# Crystals of space group I4_1/amd: volume per atom and net spin moment per atom

For this exercise I calculated the volume per atom and net spin moment per atom of 13 crystals of space group I4_1/amd with PBE, running VASP 6.6.1, and collected the results in the table below. The mean atomic mass in the table is not a result of the calculations. It follows from the formula alone.

| crystal | volume per atom (Å³) | net moment per atom (μB) | mean atomic mass (u) |
|---|---|---|---|
| TaCo2As | 13.48 | 0.0 | 93.43 |
| Li2NiSn2 | 18.34 | 0.0 | 62.00 |
| YAl2Co9 | 12.70 | 0.9 | 56.11 |
| NaTmO2 | 13.52 | 0.5 | 55.98 |
| NaGdO2 | 14.54 | 1.8 | 53.06 |
| YCr9Si2 | 13.29 | 0.0 | 51.09 |
| TiMnCuP | 13.14 | 0.6 | 49.33 |
| CaMn9Si2 | 12.65 | 0.7 | 49.22 |
| TiMn2P | 12.33 | 0.0 | 47.18 |
| CdNi2O4 | 11.28 | 0.3 | 41.97 |
| Cr2CuO4 | 10.33 | 0.0 | 33.08 |
| Mn2AlO4 | 10.62 | 0.0 | 28.69 |
| LiVO2 | 8.81 | 0.0 | 22.47 |

On the whole, mean atomic mass rises with volume per atom in this table, though not in every case. Not every pair fits. The mean atomic mass of NaGdO2 is lower than that of TaCo2As (53.06 u against 93.43 u), although the volume per atom of NaGdO2 is larger (14.54 Å³ against 13.48 Å³). I also find an exception in YCr9Si2 and YAl2Co9. With a larger volume per atom than YAl2Co9 (13.29 Å³ versus 12.70 Å³), YCr9Si2 still has a lower mean atomic mass, 51.09 u versus 56.11 u. Of all entries, Li2NiSn2 has the largest volume per atom, at 18.34 Å³, and LiVO2 the smallest, at 8.81 Å³. With volume per atom values of 13.48 Å³ and 13.29 Å³, TaCo2As and YCr9Si2 are hard to tell apart by volume per atom. Their mean atomic mass separates them clearly, 93.43 u against 51.09 u. I split the table into the 6 crystals that contain oxygen and the remaining ones. Their mean volumes per atom are 11.52 Å³ and 13.70 Å³.